Calculated distance to the site's neighbours and density of states near the Fermi level for point defects in crystals that contain tantalum

We calculate the distance to the site's neighbours and density of states near the Fermi level of 18 point defects in crystals that contain tantalum with r2SCAN+D3(BJ), running VASP, and collect the results in this table.

```
crystal,crystal structure,defect,mean distance to neighbours (Å),DOS within 0.4 eV of the Fermi level (states/eV per atom)
Ta2WMoS8,Pmm2,12.5% Cl,2.509,0.2
TaMoSe4,P-6m2,"Cl-doped, cell of 24 atoms",2.578,0.2
TaMo3S8,P-6m2,"Br-doped, cell of 36 atoms",2.623,0.3
TaWSeS3,P3m1,16.7% P,2.440,0.3
TaS2,CdI2 type,25% Bi,2.683,0.3
Ta2W2TeS7,P3m1,"P-doped, cell of 36 atoms",2.443,0.3
HfTaSe4,P-3m1,"P-doped, cell of 24 atoms",2.514,0.3
TaWSe4,P-3m1,"As-doped, cell of 36 atoms",2.553,0.3
ZrHfTa2Se8,P2/m,6.25% As,2.602,0.3
TaReMo2S8,Pmm2,"N-doped, cell of 24 atoms",2.000,0.4
TaMoS4,P-6m2,"I-doped, cell of 24 atoms",2.754,0.4
Ta2CuS4,P3m1,"C-doped, cell of 28 atoms",1.922,0.4
ZrHfTa2Te8,P2/m,"Nb-doped, cell of 24 atoms",2.824,0.4
HfTaTe4,P-3m1,"Ti-doped, cell of 24 atoms",2.786,0.4
TaWS4,P-6m2,"V-doped, cell of 24 atoms",2.376,0.4
Ta2Se,P4/nmm,"Hf-doped, cell of 24 atoms",2.818,0.5
Ta3MoSe8,Cm,12.5% P,2.436,0.5
TaNbTe2SeS,P3m1,"P-doped, cell of 36 atoms",2.442,0.7
```

At 2.824 Å, the distance to the site's neighbours of Nb-doped ZrHfTa2Te8 is the largest in the table. C-doped Ta2CuS4 sits at the other end with 1.922 Å. We see no clear link between the density of states near the Fermi level and the distance to the site's neighbours across this table. For the 10 crystals that contain sulfur, the distance to the site's neighbours averages 2.419 Å, compared with 2.639 Å for the rest.